Calculated bulk modulus and mean nearest-neighbour distance of 9 crystals that contain silicon. Method PBEsol, program VASP 6.6.1.

\begin{tabular}{lrrr}
\hline
crystal & structure & bulk modulus (GPa) & mean nearest-neighbour distance (Å) \\
\hline
SiGeSb2O & Cc & 21.6 & 2.08 \\
Ba2SrAl3Si3H3 & R3 & 53.9 & 2.13 \\
AgSi2P3 & Imm2 & 94.9 & 2.26 \\
CoSiGe & P4/nmm & 153.7 & 2.34 \\
Si3Sn & Fmm2 & 69.3 & 2.41 \\
TlSiP & R3m & 63.5 & 2.44 \\
TiPdSi & Pnma & 182.3 & 2.47 \\
VSiGe & P4/nmm & 162.7 & 2.58 \\
ZrTiSi & P-62m & 146.2 & 2.65 \\
\hline
\end{tabular}

Mostly, a crystal with a larger mean nearest-neighbour distance also has a higher bulk modulus. Against the trend, TlSiP has a larger mean nearest-neighbour distance than AgSi2P3, 2.44 Å against 2.26 Å, while its bulk modulus of 63.5 GPa is lower than the 94.9 GPa of AgSi2P3. Likewise, ZrTiSi has a larger mean nearest-neighbour distance than TiPdSi (2.65 Å against 2.47 Å) but a lower bulk modulus (146.2 GPa against 182.3 GPa). Mean nearest-neighbour distance is largest for ZrTiSi (2.65 Å) and smallest for SiGeSb2O (2.08 Å).